## Calculated lattice parameter b and volume per atom of crystals of space group Immm that contain selenium

The table below gives calculated lattice parameter b and volume per atom for 17 crystals of space group Immm that contain selenium, obtained with PBEsol as implemented in GPAW 26.7.0. The column giving mean atomic mass is obtained from each formula and is not an outcome of the calculations.

| crystal | b (Å) | volume per atom (Å³) | mean atomic mass (u) |
|---|---|---|---|
| Ge2SnSe3 | 5.6995 | 23.036 | 83.5 |
| Sn3Se2S | 5.8797 | 25.302 | 91.0 |
| Zn2BeSe3 | 5.1715 | 17.077 | 62.8 |
| Zn3Se2S | 5.1981 | 17.449 | 64.4 |
| Al2GaInTe3Se | 5.8429 | 24.474 | 87.5 |
| SnPb2TeSe2 | 6.1576 | 29.111 | 136.4 |
| Hf2SeN2 | 4.1220 | 17.251 | 92.8 |
| Sn3SeS2 | 5.8142 | 24.469 | 83.2 |
| Ge2PbSe3 | 5.7718 | 23.784 | 98.2 |
| MgPb2Se2S | 5.9606 | 25.008 | 104.8 |
| Hg2SnTeSe2 | 5.9874 | 25.247 | 134.2 |
| LaY2Se3 | 5.8190 | 24.404 | 92.3 |
| Pb3Se2S | 6.0341 | 27.380 | 135.3 |
| Zn2PbSe3 | 5.7780 | 21.673 | 95.8 |
| Ge5Se3S2 | 5.4738 | 20.441 | 66.4 |
| Zn2SnSe3 | 5.5949 | 20.768 | 81.1 |
| NbPSe | 4.8050 | 16.997 | 67.6 |

SnPb2TeSe2 has the largest volume per atom of all entries, at 29.111 Å³. At the other end is NbPSe, with 16.997 Å³. In most cases, the entries with a larger lattice parameter b are also those with a larger volume per atom.

Zn2BeSe3 and Hf2SeN2 go against this tendency. The lattice parameter b of Zn2BeSe3 is larger (5.1715 Å compared with 4.1220 Å), but its volume per atom, at 17.077 Å³, is smaller than the 17.251 Å³ of Hf2SeN2. Of the crystals in the table, 3 contain tellurium. Their mean volume per atom is 26.277 Å³, whereas the others average 21.788 Å³. Calculations of this kind cannot tell whether every crystal listed here can be made. Some are known only as theoretical structures.